# Calculated minimum direct gaps for crystals of three elements

We calculated minimum direct gaps for 11 crystals of three elements with HSE06, using VASP 6.6.1, and put the results in the table below. All structures had already been relaxed with PBE before these calculations. The mean atomic mass follows directly from the chemical formula, so no calculation was needed for it.

| crystal | minimum direct gap (eV) | mean atomic mass (u) |
|---|---|---|
| Al3InO6 (R3) | 5.3 | 29.18 |
| RbYS2 (R-3m) | 4.0 | 59.62 |
| Y2ZnO4 (R3m) | 3.8 | 43.88 |
| SiSnC2 (P3m1) | 2.5 | 42.70 |
| Ba2In2O5 (Ima2) | 2.1 | 64.92 |
| Ba4PbO5 (I4/mmm) | 1.9 | 83.65 |
| CdBi2S4 (I-42d) | 1.9 | 94.09 |
| ZnPbTe2 (P-4m2) | 1.8 | 131.94 |
| Cs2PtI6 (Fm-3m) | 1.5 | 135.81 |
| MgSnAs2 (I-42d) | 1.1 | 73.21 |
| Ba2PbP2 (P-4m2) | 0.5 | 108.76 |

Minimum direct gap and mean atomic mass mostly pull in opposite directions in this table. RbYS2 and SiSnC2 don't follow the trend. The minimum direct gap of RbYS2 is 4.0 eV, that of SiSnC2 2.5 eV, yet RbYS2 has the higher mean atomic mass: 59.62 u against 42.70 u. If you split off the 3 crystals that contain lead, their average minimum direct gap is 1.4 eV, compared with 2.8 eV for the others.